# Band gaps results for crystals that contain sulfur

For 11 crystals that contain sulfur, the band gaps were calculated at the LDA level in CP2K 2026.2. The results are tabulated below. Before these calculations, all structures were relaxed with PBE. The mean atomic mass was not a result of the calculations. It followed from the chemical formula. It was not determined here whether each crystal could actually be produced. Some existed only as calculated structures.

\begin{tabular}{lrrr}
\hline
crystal & structure & mean atomic mass (u) & band gap (eV) \\
\hline
ZnSO4 & Pnma & 26.9 & 3.6 \\
TiSnS4 & Imma & 49.1 & 0.0 \\
Na2S & Pnma & 26.0 & 1.9 \\
Sc2ZrS2N2 & P-6m2 & 39.0 & 0.5 \\
Fe2SbAsS2 & Pc & 62.1 & 0.6 \\
Cd3SeS2 & P3m1 & 80.1 & 0.4 \\
La2ZrS2N2 & P-6m2 & 65.9 & 0.1 \\
La2SO6 & C2/c & 45.1 & 5.2 \\
Sc2CS & P3m1 & 33.5 & 1.2 \\
Pb2SeS & P4mm & 131.4 & 0.3 \\
Cd4TeSe2S & Pm & 95.9 & 0.0 \\
\hline
\end{tabular}

In most cases, the crystals with the larger band gap showed the lower mean atomic mass. The trend did not hold for Cd3SeS2 compared with TiSnS4. Although Cd3SeS2 had the larger band gap (0.4 eV versus 0.0 eV), its mean atomic mass (80.1 u) was higher than that of TiSnS4 (49.1 u).